For 18 nitrogen vacancies, the density of states near the Fermi level and defect formation energy shown below come from calculations with PBE, run in Quantum ESPRESSO.

```
crystal    crystal structure                                                                                            defect  DOS within 0.4 eV of the Fermi level (states/eV per atom)  defect formation energy (eV)
Hf2Ti2CN3               R-3m                                                        N vacancy (next to 6 Ti), cell of 31 atoms                                                      0.347                           2.6
Ti2AlN              P6_3/mmc                                                                       N vacancy, cell of 31 atoms                                                      0.560                           4.5
Ga4P3N                 P-43m                                                                       N vacancy, cell of 31 atoms                                                      0.122                           2.0
NbWCN                   Pmm2                                                                       N vacancy, cell of 31 atoms                                                      0.261                           3.8
ZrN                NiAs type                                                                       N vacancy, cell of 35 atoms                                                      0.302                          −0.2
HfTiCN                P4/mmm                              N vacancy, +0.5% biaxial strain in the (001) plane, cell of 31 atoms                                                      0.303                           3.4
TaNbN2                 P-3m1              N vacancy (next to 6 Nb), +1.2% biaxial strain in the (0001) plane, cell of 31 atoms                                                      0.348                           2.7
Zr2HfN3                P-3m1                                                         N vacancy (site 2 of 4), cell of 35 atoms                                                      0.295                           3.2
Hf4Al2CN               P-3m1                                                                       N vacancy, cell of 31 atoms                                                      0.440                           4.4
WN                  wurtzite                                                                       N vacancy, cell of 35 atoms                                                      0.677                           1.4
HfTiN                   Cmmm                                               N vacancy (next to 4 Hf and 2 Ti), cell of 23 atoms                                                      0.567                           4.1
WMo3N4                 P-6m2                                                N vacancy (next to 3 Mo and 3 W), cell of 31 atoms                                                      0.440                           1.5
Zr2TiN3                P-3m1                                                        N vacancy (next to 6 Zr), cell of 23 atoms                                                      0.407                           3.2
Ti4CN3                  Cmmm                                                         N vacancy (site 1 of 2), cell of 31 atoms                                                      0.367                           2.2
ZrTiNbN3                I4mm  N vacancy (next to 4 Nb, 1 Ti and 1 Zr), −1% biaxial strain in the (001) plane, cell of 29 atoms                                                      0.397                           1.8
Hf4C3N                 Pm-3m                                                                       N vacancy, cell of 31 atoms                                                      0.212                           3.7
Hf2TiCN2                P3m1                                                         N vacancy (site 4 of 4), cell of 35 atoms                                                      0.297                           3.1
Zr3TiN2                 Amm2                                               N vacancy (next to 2 Ti and 4 Zr), cell of 23 atoms                                                      0.662                           4.0
```

Looking at defect formation energy alone, the N vacancy in Ti2AlN leads with 4.5 eV, and the N vacancy in ZrN trails with −0.2 eV. Set side by side, the densities of states near the Fermi level and defect formation energies in the table do not follow each other in any obvious way. Take the N vacancy in ZrN and the N vacancy in Hf2TiCN2. Their densities of states near the Fermi level almost coincide at 0.302 states/eV per atom and 0.297 states/eV per atom, but their defect formation energies, −0.2 eV and 3.1 eV, are clearly apart.